Table of films with (001) faces with their work function and density of states near the Fermi level

For 13 films with (001) faces, the table gives the work function and density of states near the Fermi level that r2SCAN calculations in GPAW yield. Before these calculations, the crystal structures were relaxed with PBE.

```
crystal,crystal structure,film,work function (eV),DOS within 0.2 eV of the Fermi level (states/eV per atom)
Mo(001),bcc,6.3 Å,3.757,1.171
Ti2Sb(001),–,"12 Å, Sb at the surface",4.257,0.897
InSb2(001),–,"7 Å, Sb at the surface",4.739,0.707
Pt3Rh2(001),–,"10 Å, Rh at the surface",5.133,1.952
AlGaSn(001),–,"9 Å, Sn at the surface",4.144,0.489
Au(001),–,"10 Å, Au at the surface",5.077,0.292
Te(001),Pm-3m,19.2 Å,4.791,0.594
SiC(001),rock salt,16.2 Å,4.618,0.186
WMo6(001),C2/m,10.4 Å,3.796,0.865
ZrSi2(001),Cmcm,3.7 Å,4.235,0.484
WSi2(001),I4/mmm,15.6 Å,4.608,0.269
ZrC(001),rock salt,9.4 Å,3.959,0.134
WSiAs(001),–,"8 Å, As at the surface",4.984,0.709
```

Knowing the density of states near the Fermi level of a crystal in this table tells us little about its work function. The smallest work function belongs to Mo(001) (3.757 eV), the largest work function to Pt3Rh2(001) (5.133 eV).